## Point defects in crystals that contain selenium: change in volume per atom and distance to the site's neighbours from calculation

The change in volume per atom and distance to the site's neighbours shown for these 9 point defects in crystals that contain selenium are calculated values, obtained with r2SCAN+rVV10 in VASP.

```
crystal	crystal structure	defect	change in volume (%)	mean distance to neighbours (Å)
HgCdSe2	P-4m2	25% Bi	6.385	2.83
WMoSe2S2	P-6m2	Sb-doped, cell of 24 atoms	1.900	2.73
Pt2Se3S	P3m1	3.7% Br	0.233	2.66
HfPt2SnSe8	P2/m	Ga-doped, cell of 24 atoms	-1.512	2.62
W2Mo2Se7S	P3m1	Ta-doped, cell of 36 atoms	0.589	2.56
InAgSe2	I-42d	25% Ge	-1.034	2.53
NbWSe3S	P3m1	16.7% As	-0.245	2.53
Ge4Se3S	Pm	12.5% Al	-2.219	2.47
GeSe	Pnma	S-doped, cell of 32 atoms	-0.697	2.44
```

As a rule, though not without exceptions, the distance to the site's neighbours is larger where the change in volume per atom is larger. The rule does not hold for every pair. NbWSe3S with 16.7% As has a larger change in volume per atom than Ga-doped HfPt2SnSe8 (-0.245 % against -1.512 %), yet a smaller distance to the site's neighbours (2.53 Å against 2.62 Å). Across the table, distances to the site's neighbours run from 2.44 Å for S-doped GeSe to 2.83 Å for HgCdSe2 with 25% Bi.